## Crystals of two elements, with mean nearest-neighbour distance and density

This table holds calculated mean nearest-neighbour distance and density for 7 crystals of two elements. The method is CHGNet 0.3.0+D3(BJ), and the program is the chgnet package. Mean atomic mass is given for reference. It is determined by the formula, not computed.

```
crystal    structure  mean atomic mass (u)  mean nearest-neighbour distance (Å)  density (g/cm³)
PbF4            C2/c                    57                                 2.13              7.2
GaN        rock salt                    42                                 2.12              7.3
BaH2            Pnma                    46                                 2.62              4.3
GeBr4         P2_1/c                    78                                 2.30              3.9
GaP      zinc blende                    50                                 2.36              4.2
NiBr2           R-3m                    73                                 2.50              5.5
Ta2O5           Cmmm                    63                                 1.94              7.5
```

Crystals with a higher density mostly have a smaller mean nearest-neighbour distance. BaH2 and GeBr4 go against this. BaH2 has the higher density, 4.3 g/cm³ to 3.9 g/cm³, while its mean nearest-neighbour distance of 2.62 Å is larger than the 2.30 Å of GeBr4. The density ranges from 3.9 g/cm³ for GeBr4 up to 7.5 g/cm³ for Ta2O5.